Calculated band gaps for crystals of three elements

This table gives calculated values of the band gaps for 12 crystals of three elements, obtained with TPSSh in VASP 6.6.1. The crystal structures were relaxed beforehand with HSE06. The mean atomic mass follows from the formula of each crystal and therefore does not depend on the calculations.

```
crystal  structure  band gap (eV)  mean atomic mass (u)
AuIrTe2       R-3m           0.67                161.10
AuIrSe2       R-3m           1.35                136.78
AuIrS2        R-3m           1.81                113.33
GaAgO2    P6_3/mmc           1.53                 52.40
SrZrO3      I4/mcm           4.70                 45.37
AlAgO2    P6_3/mmc           2.41                 41.71
ZrZnO3      I4/mcm           1.56                 40.92
K3SbO4       P-43n           4.03                 37.88
Si2SnO6       C222           4.72                 30.10
K5Li3O4      P-43m           3.10                 23.36
SiC2N4       Pn-3m           5.28                 15.45
KLi7O4       P-43m           5.03                 12.64
```

No crystal in the table exceeds the band gap of SiC2N4, which is 5.28 eV, and none falls below that of AuIrTe2, which is 0.67 eV. Crystals with a larger band gap tend to have a lower mean atomic mass. SrZrO3 and ZrZnO3 run against this tendency. Although the band gap of SrZrO3 is larger, 4.70 eV as against 1.56 eV, its mean atomic mass (45.37 u) is higher than that of ZrZnO3 (40.92 u). Of the crystals in the table, 3 contain iridium. Their mean band gap is 1.28 eV, against 3.60 eV for the remaining crystals.